Computed volumes per atom across crystals that contain zinc

So far, 11 crystals that contain zinc have been calculated with PET-OMAD-S in UPET, and their volumes per atom are listed in the table. Only the mean atomic mass does not come from the calculations, since it follows directly from the formula.

| crystal | structure | mean atomic mass (u) | volume per atom (Å³) |
|---|---|---|---|
| Li2Zn2PN | P-4m2 | 31.60 | 12.33 |
| TiZnO3 | I4/mcm | 32.25 | 10.31 |
| Ba2Ca2Zn3HgO8 | P4/mmm | 54.97 | 15.05 |
| Zn4TeSe2S | Amm2 | 72.39 | 22.92 |
| KZnSb | P6_3mc | 75.41 | 34.20 |
| ZnCd3Se2S2 | I4/mmm | 78.08 | 20.15 |
| MgZnCd2 | Heusler | 78.63 | 18.96 |
| Zn3Hg2SeS4 | Imm2 | 80.45 | 22.07 |
| ZnSnPbS3 | I4mm | 81.24 | 22.40 |
| Zn5Te3Se2 | Cm | 86.76 | 25.63 |
| ZnCdHgTe3 | P3m1 | 126.86 | 32.26 |

At 34.20 Å³, the volume per atom of KZnSb is the largest in the set, while TiZnO3 comes lowest with 10.31 Å³. Looking across the table, mean atomic mass and volume per atom tend to rise together, although the trend is not strict. Against this trend, ZnSnPbS3 has a higher mean atomic mass than KZnSb (81.24 u and 75.41 u), but its volume per atom of 22.40 Å³ is smaller than the 34.20 Å³ of KZnSb. In the comparison of MgZnCd2 with Zn4TeSe2S, we found a further exception. Here MgZnCd2 has the higher mean atomic mass (78.63 u versus 72.39 u for Zn4TeSe2S), and still its volume per atom is smaller (18.96 Å³ versus 22.92 Å³). The 3 crystals that contain tellurium have a mean volume per atom of 26.94 Å³, and the others one of 19.43 Å³.